## A comparison of Poisson's ratio, Young's modulus, transverse speed of sound and mean nearest-neighbour distance in crystals that contain zinc

The table below lists the Poisson's ratio, Young's modulus, transverse speed of sound and mean nearest-neighbour distance of 7 crystals that contain zinc, calculated with PBE+D3 in CP2K.

<table>
<tr><th>crystal</th><th>Poisson's ratio</th><th>Young's modulus (GPa)</th><th>transverse speed of sound (km/s)</th><th>mean nearest-neighbour distance (Å)</th></tr>
<tr><td>ZnO (P4_2/mnm)</td><td>0.3905</td><td>79.47</td><td>2.3</td><td>1.964</td></tr>
<tr><td>ZnO (wurtzite)</td><td>0.3668</td><td>102.76</td><td>2.6</td><td>1.998</td></tr>
<tr><td>ZnHg2Te3 (I-4m2)</td><td>0.3490</td><td>38.92</td><td>1.4</td><td>2.759</td></tr>
<tr><td>Li4ZnCdCl8 (F-43m)</td><td>0.3446</td><td>31.71</td><td>2.0</td><td>2.426</td></tr>
<tr><td>Sr2Zn4InTl (R-3m)</td><td>0.3218</td><td>37.86</td><td>1.5</td><td>3.086</td></tr>
<tr><td>ZnSnN2 (P-4m2)</td><td>0.2812</td><td>168.55</td><td>3.2</td><td>2.076</td></tr>
<tr><td>ZnIn2S4 (I-4)</td><td>0.2784</td><td>54.21</td><td>2.2</td><td>2.395</td></tr>
</table>

On the whole, a higher transverse speed of sound is accompanied by a higher Young's modulus. One departure from the trend concerns Li4ZnCdCl8 and ZnHg2Te3. With 2.0 km/s against 1.4 km/s, Li4ZnCdCl8 has the higher transverse speed of sound, but its Young's modulus (31.71 GPa) is lower than that of ZnHg2Te3 (38.92 GPa).